# Calculated formation energy and maximum zone-centre phonon frequency without LO shift of crystals of space group Cm

Below are the formation energy and maximum zone-centre phonon frequency without LO shift for 8 crystals of space group Cm. I obtained every value from MACE-MPA-0 calculations run in MACE.

| crystal | formation energy (eV/atom) | max. phonon at Γ, no LO shift (cm⁻¹) |
|---|---|---|
| Mg2GeSe2O2 | −1.4710 | 695 |
| Ga3In2As3P2 | −0.3061 | 328 |
| Na3Li2Ag3Se4 | −0.6887 | 249 |
| Sc3AlIn3N7 | −0.8346 | 569 |
| In3AgAu2Sn6 | −0.0441 | 126 |
| Ga3AlAs4 | −0.3866 | 332 |
| Co2NiRu2Si10 | −0.4044 | 427 |
| AlBi3O6 | −1.6817 | 615 |

Among these results, AlBi3O6 has the lowest formation energy (−1.6817 eV/atom) and In3AgAu2Sn6 the highest formation energy (−0.0441 eV/atom). As far as I can see, the formation energy tends to run against the maximum zone-centre phonon frequency without LO shift: where the maximum zone-centre phonon frequency without LO shift is higher, the formation energy is usually lower. I note an exception in Ga3AlAs4 compared with Na3Li2Ag3Se4: its maximum zone-centre phonon frequency without LO shift is higher (332 cm⁻¹ versus 249 cm⁻¹), while its formation energy is higher (−0.3866 eV/atom versus −0.6887 eV/atom). The mean formation energy differs between the two groups, at −0.3949 eV/atom for the 3 crystals that contain indium and −0.9265 eV/atom for all others.